Calculations with HSE06 in the unnamed code give the lattice parameter c, formation energy and volume per atom for the 9 crystals of space group C2/m that contain germanium in the table below.

```
crystal      c (Å)  formation energy (eV/atom)  volume per atom (Å³)
Sc2Ge2O7     4.923                     −2.6735                  12.5
Mg2SiGeO6    6.791                     −2.3636                   8.6
Ca2Ge3O8     4.917                     −2.2280                  11.6
IrGe         5.450                     −0.3371                  15.8
GeSn2Se4     6.912                     −0.2597                  25.9
RuGe         5.584                     −0.1991                  15.0
GeSn2Te2Se2  7.092                     −0.1713                  28.0
GeSn2Te4     7.369                     −0.1280                  31.1
CoGe         4.871                      0.0626                  12.8
```

- Of all the crystals in the table, GeSn2Te4 has the largest volume per atom, 31.1 Å³, and Mg2SiGeO6 the smallest, 8.6 Å³.
- Crystals with a larger volume per atom mostly have a larger lattice parameter c as well.
- One exception: CoGe has a larger volume per atom than Mg2SiGeO6 (12.8 Å³ against 8.6 Å³), while its lattice parameter c is smaller (4.871 Å against 6.791 Å).
- The mean volume per atom is 28.3 Å³ for the 3 crystals that contain tin and 12.7 Å³ for all the others.